Here are 11 crystals that contain nickel with their shear modulus and elastic constant C33. The values were calculated with PET-OMat-S, using UPET.

```
crystal             shear modulus (GPa)  C33 (GPa)
Co3Ni2 (P-3m1)                    89.52     335.45
Co2NiCu (P-6m2)                   75.08     330.52
Al4Co3Ni (R3)                     68.50     249.67
CoNi2Ge6 (I4/mmm)                 31.44     169.59
Hf2NiPtSn2 (R3m)                  70.06     227.99
Fe9Co5Ni2 (P4/mmm)                61.16     197.83
Ga3Ni9C (P4/mmm)                  71.66     221.94
Ni2Rh (CdI2 type)                107.15     392.00
In2CoNiBi2 (R3m)                  26.59      82.95
Nb8GaNi2Si (P422)                 79.26     269.79
MnAl2Ni3 (P4/mmm)                 52.15     181.25
```

As a rough guide, the crystals whose shear modulus is higher are mostly also the ones whose elastic constant C33 is higher. An example that does not fit is Ga3Ni9C, whose shear modulus of 71.66 GPa is higher than the 68.50 GPa of Al4Co3Ni, while its elastic constant C33, at 221.94 GPa, is lower than the 249.67 GPa of Al4Co3Ni. Of the crystals in the table, Ni2Rh has the highest shear modulus (107.15 GPa) and In2CoNiBi2 the lowest shear modulus (26.59 GPa).